We calculated volume per atom, minimum direct gap and density for 11 crystals of space group P4mm. The method was optB88-vdW and the program was CP2K. The results are collected in the table below. The mean atomic mass is not a calculated result. It follows directly from the formula of each crystal.

| crystal | volume per atom (Å³) | minimum direct gap (eV) | mean atomic mass (u) | density (g/cm³) |
|---|---|---|---|---|
| CsKHCl | 33.0 | 3.3 | 52.12 | 2.62 |
| Ca2CdSnCl8 | 28.0 | 2.3 | 49.57 | 2.94 |
| BaSnO2 | 19.2 | 1.4 | 72.01 | 6.24 |
| CaSnO2 | 18.3 | 1.9 | 47.70 | 4.33 |
| ZnHgSn2O4 | 18.0 | 0.5 | 70.92 | 6.53 |
| SrSnO2 | 18.0 | 1.6 | 59.58 | 5.51 |
| ZnGeSn2O4 | 17.9 | 1.9 | 54.93 | 5.10 |
| Ca2SnPbF8 | 16.0 | 3.7 | 46.50 | 4.82 |
| ZrTiPb2O6 | 14.1 | 2.1 | 64.95 | 7.66 |
| BaTiO3 | 13.4 | 2.3 | 46.64 | 5.80 |
| TiGeO3 | 12.9 | 2.8 | 33.70 | 4.32 |

Ca2SnPbF8 has the largest minimum direct gap in the table, 3.7 eV. At the other end, ZnHgSn2O4 has the smallest minimum direct gap, 0.5 eV. On the whole, a higher mean atomic mass goes with a smaller minimum direct gap in this table. A few crystals may not follow this. CsKHCl and BaTiO3 go against this tendency. CsKHCl has the higher mean atomic mass of the two (52.12 u and 46.64 u), but its minimum direct gap of 3.3 eV is larger than that of BaTiO3, which is 2.3 eV. Compare Ca2SnPbF8 with BaTiO3. With a mean atomic mass of 46.50 u and 46.64 u, the two are close. With a minimum direct gap of 3.7 eV and 2.3 eV, they are not. The series CaSnO2 1.9 eV, SrSnO2 1.6 eV, BaSnO2 1.4 eV follows one element down its group. Step by step, the minimum direct gap falls.